For 8 crystals that contain gallium, the table lists formation energy and band gap as calculated at the PBE level in Quantum ESPRESSO. I did not calculate the mean atomic mass. It follows from the chemical formula.

```
crystal	structure	formation energy (eV/atom)	band gap (eV)	mean atomic mass (u)
AlGaIn2Sb4	Pm	-0.12	0.000	102
GaB3P4	P-43m	-0.20	0.402	28
Al2Ga2Sb3As	Amm2	-0.21	0.245	79
ScGa2In3N6	P3m1	-0.32	0.446	51
Al3GaIn2As6	Cm	-0.37	0.485	69
GaInSe3	R3c	-0.42	0.000	84
Al3GaAs2N2	Fmm2	-0.44	0.000	41
Al3Ga3As4P2	P-4m2	-0.44	1.156	54
```

Sorting by formation energy does not bring the mean atomic mass into any clear order. I cannot tell from these calculations whether every crystal listed can be made, and some are known only on paper.